Crystals that contain hafnium: density, mean nearest-neighbour distance and minimum direct gap

Table 1 lists the density, mean nearest-neighbour distance and minimum direct gap of 11 crystals that contain hafnium, calculated at the BLYP level with SIESTA 5.4.2. Unlike the other columns, the mean atomic mass is obtained from the formula rather than from the calculations.

```
crystal,structure,density (g/cm³),mean nearest-neighbour distance (Å),mean atomic mass (u),minimum direct gap (eV)
SrHfSi3O9,P-6c2,4.112,1.76,35,4.9
BaHfSi3O9,P-6c2,4.328,1.77,39,4.9
ZrHf3O8,Amm2,8.822,2.08,63,4.3
HfO2,P2_1/c,9.597,2.10,70,4.0
BaCaHf2O6,P4/mmm,7.071,2.26,63,3.9
HfTiO4,I4_1/amd,6.318,1.88,48,3.4
Hf3SiO8,Cmmm,8.070,1.96,58,2.6
HfPbO3,cubic perovskite,9.702,2.28,87,2.5
Zr2HfPb3O9,Cmmm,8.247,2.26,75,2.5
Hf3SnO8,Amm2,9.001,2.08,65,2.4
Hf4SeS7,R3m,5.645,2.59,85,0.6
```

The 3 crystals that contain silicon have a mean minimum direct gap of 4.1 eV, compared with 2.9 eV for the rest. With few exceptions, the mean atomic mass is lower where the minimum direct gap is larger.

Exceptions do occur. HfO2 has a larger minimum direct gap than Hf3SiO8 (4.0 eV against 2.6 eV), yet its mean atomic mass is higher (70 u against 58 u). Nor does the tendency hold for ZrHf3O8 and HfTiO4. Here the minimum direct gap of ZrHf3O8, 4.3 eV, is larger than the 3.4 eV of HfTiO4, but the corresponding mean atomic mass values are 63 u and 48 u, so the mean atomic mass of ZrHf3O8 is higher.